Crystals that contain aluminium, computed volume per atom and density

For 10 crystals that contain aluminium, volume per atom and density were computed. The method was PET-OMat-S, and the program was UPET. The table shows the results.

```
crystal,structure,volume per atom (Å³),density (g/cm³)
Al2Ga5In3As10,Pm,25.433,4.88
TiAl3Co,P3m1,15.879,3.93
AlIn3As4,Pm,27.986,4.98
Y2AlInN4,P3m1,15.898,4.90
AlTlAsP,R3m,25.773,5.43
AlIn2Sb3,C222,34.266,5.02
CeAlSn,I4_1md,25.934,6.10
Al5Ni2IrRu2,P4mm,13.006,8.26
GaAlSb2,C222,24.001,5.88
Al4Te3S,Pm-3m,23.646,4.59
```

Al5Ni2IrRu2 has the highest density in the table, 8.26 g/cm³. The lowest density belongs to TiAl3Co, with 3.93 g/cm³. No clear link between the density and the volume per atom appears here. Density in g/cm³ = 1.6605 × (mean atomic mass in u) / (volume per atom in Å³).

These calculations do not show whether all of these crystals can be made. Some exist only on paper.